Computed maximum zone-centre phonon frequency without LO shift and lattice parameter a for crystals of space group Pmm2 that contain iodine

The table lists the maximum zone-centre phonon frequency without LO shift and lattice parameter a of 6 crystals of space group Pmm2 that contain iodine, calculated with PBE in CP2K 2026.2.

| crystal | max. phonon at Γ, no LO shift (cm⁻¹) | a (Å) |
|---|---|---|
| BaCaIN | 397.4 | 4.05 |
| CaPbPI | 277.3 | 4.27 |
| SrPbPI | 264.2 | 4.35 |
| BaPbPI | 249.2 | 4.43 |
| BaPbAsI | 163.9 | 4.50 |
| BaCaAsI | 223.7 | 4.94 |

Among these crystals, the lattice parameter a of BaCaAsI is largest, at 4.94 Å. That of BaCaIN is smallest, at 4.05 Å. Crystals with a larger lattice parameter a tend to have a lower maximum zone-centre phonon frequency without LO shift. Compared with BaPbAsI, BaCaAsI has a larger lattice parameter a, 4.94 Å against 4.50 Å, and nevertheless a higher maximum zone-centre phonon frequency without LO shift, 223.7 cm⁻¹ against 163.9 cm⁻¹. Along the series CaPbPI 4.27 Å, SrPbPI 4.35 Å, BaPbPI 4.43 Å, where one element moves down its group, the lattice parameter a rises at each step.